Calculated electron affinity, minimum direct gap and ionisation energy of films that contain zinc

For this numerical experiment the electron affinity, minimum direct gap and ionisation energy of 12 films that contain zinc were calculated with RPBE, using GPAW, and the results are collected in the following table. All calculations start from crystal structures that had been relaxed beforehand with PBEsol.

| crystal | crystal structure | film | electron affinity (eV) | minimum direct gap (eV) | ionisation energy (eV) |
|---|---|---|---|---|---|
| K4ZnAs2(11-20) | R-3m | 14.2 Å | 2.30 | 0.5 | 2.780 |
| ZnCl2(100) | Pna2_1 | 6.4 Å | 2.54 | 4.8 | 7.300 |
| ZnTe(110) | zinc blende | 4.3 Å | 2.61 | 2.7 | 5.168 |
| Zn4CdSe4S(100) | Imm2 | 4.0 Å | 2.98 | 2.7 | 5.680 |
| MgZnSe2(11-20) | R3m | 4.1 Å | 3.16 | 2.8 | 5.997 |
| CdZnS2(11-20) | P3m1 | 3.9 Å | 3.19 | 3.0 | 6.148 |
| Zn3Te2Se(11-20) | P3m1 | 8.4 Å | 3.27 | 1.9 | 5.219 |
| Zn4TeS3(11-20) | P3m1 | 9.8 Å | 3.32 | 1.9 | 5.200 |
| ZnCdTe2(11-20) | R3m | 8.9 Å | 3.35 | 1.8 | 5.146 |
| ZnCd2Te3(110) | Cmc2_1 | 8.8 Å | 3.36 | 1.9 | 5.279 |
| Zn6TeSe3S2(100) | C2 | 11.9 Å | 3.55 | 1.9 | 5.409 |
| ZnHgS2(11-20) | P3m1 | 7.9 Å | 4.13 | 1.7 | 5.830 |

The minimum direct gap and the ionisation energy broadly rise together: crystals whose minimum direct gap is larger usually also have a higher ionisation energy. Not all crystals follow the trend, as ZnTe(110) and ZnHgS2(11-20) show. The minimum direct gap is larger for ZnTe(110) (2.7 eV versus 1.7 eV), but the ionisation energy of ZnTe(110), 5.168 eV, is lower than that of ZnHgS2(11-20), 5.830 eV. Within the table, ZnCl2(100) has the largest minimum direct gap, at 4.8 eV, while K4ZnAs2(11-20) has the smallest, at 0.5 eV.